Mean nearest-neighbour distance and band gap for a set of films with (11-20) faces

Listed below are 20 films with (11-20) faces with their mean nearest-neighbour distance and band gap. These are calculated values, obtained with PBE in VASP.

```
crystal              crystal structure                    film  mean nearest-neighbour distance (Å)  band gap (eV)
RbLaCl4(11-20)                    R-3m                   7.6 Å                               2.8788           3.92
ZnCdTe2(11-20)                    P3m1                   4.5 Å                               2.6488           2.38
Mg4TeSe3(11-20)                    R3m                  10.8 Å                               2.5770           2.16
Al5As4P(11-20)                     R3m                   4.0 Å                               2.3844           1.99
Al5As2P3(11-20)                    R3m                   7.9 Å                               2.3709           1.29
Al2Ga2BiSbP2(11-20)                  –  8 Å, Bi at the surface                               2.4457           1.07
Mg3Bi2(11-20)                    P-3m1                   4.7 Å                               2.9156           1.03
TeO3(11-20)                       R-3c                   5.1 Å                               1.8831           0.86
GeSn2Te2Se(11-20)                 P3m1                   6.5 Å                               2.7402           0.53
InAu2BiSb2(11-20)                  R3m                   4.6 Å                               2.7644           0.50
Mg4SiGe(11-20)                    R-3m                   9.0 Å                               2.7148           0.43
Al2AsP(11-20)                      R3m                   6.0 Å                               2.3944           0.37
AlGaAsN(11-20)                     R3m                   5.4 Å                               2.0200           0.28
In2Ag3(11-20)                        –  7 Å, In at the surface                               2.9346           0.00
MgZrN2(11-20)                     R-3m                   4.8 Å                               2.1690           0.00
Ni2SeS(11-20)                    P-6m2                   3.6 Å                               2.2533           0.00
NiPt(11-20)                       R-3m                   9.5 Å                               2.5627           0.00
ZnAu(11-20)                  NiAs type                   8.1 Å                               2.6167           0.00
PdTeSe(11-20)                     P3m1                   5.9 Å                               2.5483           0.00
GaAuAsP(11-20)                     R3m                   3.9 Å                               2.3537           0.00
```

The mean nearest-neighbour distance ranges from 1.8831 Å for TeO3(11-20) to 2.9346 Å for In2Ag3(11-20). There is no evident connection between the band gap and the mean nearest-neighbour distance among these crystals.